The table lists the density and volume per atom of 11 crystals of space group Pmmn that contain silicon, which we calculate with PET-OMAD-S in UPET. Unlike the other columns, the mean atomic mass follows directly from the formula.

```
crystal   mean atomic mass (u)  density (g/cm³)  volume per atom (Å³)
Zr3HfSi4                 70.56             6.68                17.540
ZrTaSi2                  82.09             8.20                16.629
HfNbSi2                  81.89             8.30                16.386
ZrTiSi2                  48.82             5.00                16.220
Hf2SiC                   99.27            10.75                15.338
HfTi3Si4                 54.30             5.96                15.121
PdSi                     67.25             8.02                13.926
Nb2SiC                   56.48             6.75                13.894
WMoSi4                   65.36             8.14                13.326
Ti2SiC                   33.96             4.38                12.876
NiSi                     43.39             6.37                11.308
```

- Of all entries, Hf2SiC shows the highest density (10.75 g/cm³) and Ti2SiC the lowest density (4.38 g/cm³).
- As a tendency, the table pairs a higher mean atomic mass with a higher density.
- Zr3HfSi4 and WMoSi4 go against this tendency. The mean atomic mass of Zr3HfSi4 is higher (70.56 u against 65.36 u), yet its density is lower (6.68 g/cm³ against 8.14 g/cm³).
- Although the atoms of Zr3HfSi4 are heavier, it is the less dense of the two because they take up more room, with a volume per atom of 17.540 Å³ against 13.326 Å³ for WMoSi4.
- For the remaining crystals the mean density is 7.90 g/cm³, while for the 3 that contain titanium it is 5.11 g/cm³.